### Longitudinal speed of sound, transverse speed of sound and elastic constant C11 in crystals of space group I4/mmm

For 12 crystals of space group I4/mmm, the longitudinal speed of sound, transverse speed of sound and elastic constant C11 given below were calculated with PET-OMat-S, using UPET 0.3.1.

```
crystal    longitudinal speed of sound (km/s)  transverse speed of sound (km/s)  C11 (GPa)
LiHf2                                     2.9                              1.72     132.88
NiMo2                                     5.4                              2.25     288.85
Ni2Cu2Rh                                  5.3                              2.58     273.21
K6SeS2                                    3.8                              2.06      26.53
Mn2Al                                     7.6                              4.45     369.63
MnPd4                                     3.8                              2.13     149.49
Mn2Co3Pt2                                 5.1                              2.94     400.35
SrMnPb2                                   2.4                              1.31      53.87
MnFe3Pd4                                  4.9                              2.52     238.49
Hf2TiVN4                                  6.5                              3.62     500.64
MnFe2Pt5                                  4.4                              2.22     316.07
Ti2VCN2                                   9.6                              5.63     534.57
```

The highest and lowest values of the elastic constant C11 are those of Ti2VCN2 (534.57 GPa) and K6SeS2 (26.53 GPa). In general, the transverse speed of sound is higher where the elastic constant C11 is higher. MnFe2Pt5 and Ni2Cu2Rh are one exception. MnFe2Pt5 has the higher elastic constant C11 of the two, 316.07 GPa compared with 273.21 GPa, while its transverse speed of sound, 2.22 km/s, is lower than that of Ni2Cu2Rh, 2.58 km/s.